## Densities of states near the Fermi level for a set of crystals of two elements

For 7 crystals of two elements, the table shows the densities of states near the Fermi level. These were obtained from WC calculations in GPAW. These calculations start from structures relaxed with PBE. The column with the mean atomic mass is not a computed result. It is derived from the formula.

| crystal | structure | mean atomic mass (u) | DOS within 0.2 eV of the Fermi level (states/eV per atom) |
|---|---|---|---|
| Nb3Si | Pm-3n | 76.7 | 1.29 |
| Ni3C | R-3c | 47.0 | 0.67 |
| PbBi | WC type | 208.1 | 0.59 |
| Al2Cu | I4/mcm | 39.2 | 0.35 |
| Mg3Cd | P6_3/mmc | 46.3 | 0.31 |
| LiAu | CsCl type | 102.0 | 0.24 |
| Ge3Sn | P-4m2 | 84.1 | 0.07 |

No clear link between the density of states near the Fermi level and the mean atomic mass can be seen here. Of all crystals in the table, Nb3Si has the highest density of states near the Fermi level, at 1.29 states/eV per atom. The lowest density of states near the Fermi level belongs to Ge3Sn, at 0.07 states/eV per atom.